# Density of states near the Fermi level, density and Fermi velocity for crystals of space group R3m

The data cover 7 crystals of space group R3m. Their density of states near the Fermi level, density and Fermi velocity were computed in CP2K at the PBE+D3 level.

| crystal | DOS within 0.2 eV of the Fermi level (states/eV per atom) | density (g/cm³) | mean Fermi velocity (×10⁵ m/s) |
|---|---|---|---|
| Cu2SeBr | 0.5 | 5.500 | 3.7 |
| BaSiGe | 0.3 | 4.674 | 3.8 |
| CaSiGe | 0.2 | 3.404 | 4.3 |
| AlCuAsBr | 0.5 | 4.714 | 5.6 |
| AlCuAsI | 0.4 | 5.119 | 6.5 |
| SbTe3 | 0.6 | 6.590 | 7.5 |
| LiSiGe | 0.3 | 3.222 | 7.7 |

As a rule, a higher density comes with a higher density of states near the Fermi level. The trend is clear but not strict. Against the trend, the density of states near the Fermi level of CaSiGe is lower than that of LiSiGe, at 0.2 states/eV per atom against 0.3 states/eV per atom. This holds although the density of CaSiGe is higher, at 3.404 g/cm³ against 3.222 g/cm³.